The 9 crystals that contain sulfur in the table were treated with PBEsol in VASP, and their volume per atom and band gap are given as calculated.

| crystal | structure | volume per atom (Å³) | band gap (eV) |
|---|---|---|---|
| Zn6TeS5 | P31m | 20.521 | 1.71 |
| K2PdS2 | Immm | 23.595 | 1.03 |
| Cd3PbS4 | Amm2 | 26.951 | 0.52 |
| Zn6Te2SeS3 | P3m1 | 22.564 | 0.32 |
| Cs4MoS4 | P-43m | 35.934 | 0.24 |
| NiHS2 | Cmcm | 13.833 | 0.00 |
| Co3PtSiS2 | R-3m | 13.052 | 0.00 |
| SnPbSeS | P4/mmm | 26.093 | 0.00 |
| CdHgSeS | P222_1 | 26.850 | 0.00 |

Cs4MoS4 has the largest volume per atom in the table, at 35.934 Å³, and Co3PtSiS2 the smallest, at 13.052 Å³. Knowing the volume per atom of a crystal in this set says little about its band gap.

PBEsol usually gives band gaps below the measured values.